Below are 11 films that contain antimony. Their electron affinity, surface energy and ionisation energy come from PBE calculations carried out in Quantum ESPRESSO.

| crystal | crystal structure | film | electron affinity (eV) | surface energy (J/m²) | ionisation energy (eV) |
|---|---|---|---|---|---|
| Al2Ga3Sb5(100) | I-4m2 | 6.6 Å | 4.60 | 0.52 | 4.72 |
| Al2Ga2SbAs3(11-20) | R3m | 6.2 Å | 4.78 | 0.58 | 5.06 |
| InSb(110) | zinc blende | 4.7 Å | 3.78 | 0.29 | 4.81 |
| PbSbAsO6(11-20) | P312 | 10.4 Å | 4.77 | 0.70 | 7.20 |
| Ge2BiSbTe5(010) | Cm | 9.2 Å | 4.49 | 0.17 | 4.61 |
| Al3Ga3Bi2SbAs3(010) | Cm | 19.2 Å | 3.98 | 0.38 | 4.27 |
| GaAgSbCl(11-20) | R3m | 4.4 Å | 3.43 | 0.18 | 5.48 |
| In2BiSb(11-20) | R3m | 9.5 Å | 3.95 | 0.29 | 4.35 |
| Al2InSb3(11-20) | P3m1 | 6.7 Å | 4.64 | 0.48 | 4.82 |
| KSb(010) | P2_1/c | 10.6 Å | 3.09 | 0.32 | 3.15 |
| GaInSb2(11-20) | P3m1 | 4.5 Å | 3.70 | 0.28 | 5.04 |

Crystals with a higher surface energy mostly have a larger electron affinity as well. KSb(010) and Ge2BiSbTe5(010) go against this tendency: KSb(010) has the higher surface energy (0.32 J/m² against 0.17 J/m²), yet its electron affinity, 3.09 eV, is smaller than that of Ge2BiSbTe5(010), 4.49 eV. Of all entries, PbSbAsO6(11-20) has the highest surface energy (0.70 J/m²) and Ge2BiSbTe5(010) has the lowest (0.17 J/m²).